## Point defects in crystals that contain oxygen: defect formation energy, maximum shift of a host atom and outward shift of the neighbours

This entry records defect formation energy, maximum shift of a host atom and outward shift of the neighbours for 15 point defects in crystals that contain oxygen. None of the values are measured: each comes from a MACE-MPA-0 calculation in MACE 0.3.16.

```
crystal,crystal structure,defect,defect formation energy (eV),max. shift of a host atom (Å),mean outward shift of neighbours (Å)
Ba2ZrTiO6,Fm-3m,"Ba vacancy, cell of 39 atoms",7.51,0.080,0.074
Li2O,R-3m,"O vacancy, +1.6% biaxial strain in the (111) plane, cell of 23 atoms",7.16,0.126,0.126
ScAl3O6,R3,"Sc-on-Al antisite (site 1 of 3), cell of 40 atoms",-0.53,0.148,0.121
HfO2,P4_2/nmc,"O vacancy, +1% biaxial strain in the (001) plane, cell of 23 atoms",0.26,0.149,0.102
ZrTiPb2O6,Imm2,"Ti-on-Zr antisite, cell of 40 atoms",0.60,0.153,-0.095
Mg2ZnO3,P-3m1,"O vacancy (next to 3 Mg and 3 Zn), +1.2% biaxial strain in the (0001) plane, cell of 23 atoms",5.66,0.157,-0.048
Ga3InO6,Cm,"O vacancy (site 1 of 6), cell of 29 atoms",4.55,0.253,-0.058
MgZn3O4,Pm,"Zn vacancy (site 2 of 3), cell of 31 atoms",4.31,0.264,0.210
Sr2ZrTiO6,I4/m,"Sr vacancy, cell of 29 atoms",7.96,0.264,0.075
Sr2ZrSnO6,I4/m,"Sr vacancy, cell of 29 atoms",8.00,0.284,0.142
ScTaO4,I4_1md,"O vacancy (next to 2 Sc and 1 Ta), cell of 35 atoms",5.19,0.297,0.268
Li6ZnO4,P4_2/nmc,"O vacancy, cell of 43 atoms",5.50,0.341,0.099
ZrTi3O8,P2,"Ti vacancy (site 1 of 3), cell of 23 atoms",14.70,0.379,0.157
Zn3CdO4,P3m1,"O vacancy (site 1 of 4), cell of 31 atoms",3.92,0.484,-0.148
Ga2CdO4,spinel,"O vacancy, cell of 27 atoms",4.13,0.587,-0.081
```

Maximum shift of a host atom runs from 0.080 Å for the Ba vacancy in Ba2ZrTiO6 up to 0.587 Å for the O vacancy in Ga2CdO4. No obvious pattern links the defect formation energy of these crystals to their maximum shift of a host atom.

Defect energies are given for neutral defects, with atoms exchanged with the pure elements.